## Calculated change in volume per atom and distance to the site's neighbours of point defects in crystals that contain indium

This table gives change in volume per atom and distance to the site's neighbours for 13 point defects in crystals that contain indium. None of these values are measured. They come from PET-MAD-S 1.6 calculations carried out in UPET 0.3.1.

```
crystal     crystal structure                                         defect  change in volume (%)  mean distance to neighbours (Å)
InCdSbS                   R3m                     Cu-doped, cell of 28 atoms                  −2.8                             2.47
InTe                   I4/mcm  25% Se, +1% biaxial strain in the (001) plane                  −1.9                             2.63
AlGaIn2N4                 I-4                     As-doped, cell of 32 atoms                  −1.9                             1.90
In2HgSe4                  I-4                     Al-doped, cell of 35 atoms                  −0.8                             2.43
GaInTe2                  R-3m                     Zn-doped, cell of 28 atoms                  −0.7                             2.92
La4InTe3               I4/mmm                     Ga-doped, cell of 32 atoms                  −0.5                             3.16
GaIn2P3                  P3m1                     Hg-doped, cell of 24 atoms                  −0.3                             2.50
Al2In2AsP3               Pmm2                     Zn-doped, cell of 32 atoms                  −0.2                             2.40
YSc2InN4                 P2/m                                        6.25% O                   0.0                             2.37
In4Te3                   R-3m                     As-doped, cell of 28 atoms                   0.0                             3.02
AlInP2                  P-4m2                                         25% Sn                   0.3                             2.54
InBiO3                    R3c                     Tl-doped, cell of 40 atoms                   0.8                             2.27
TiInNi2               Heusler                                         25% Hf                   2.2                             2.70
```

In this table there is no clear relation between the change in volume per atom and the distance to the site's neighbours.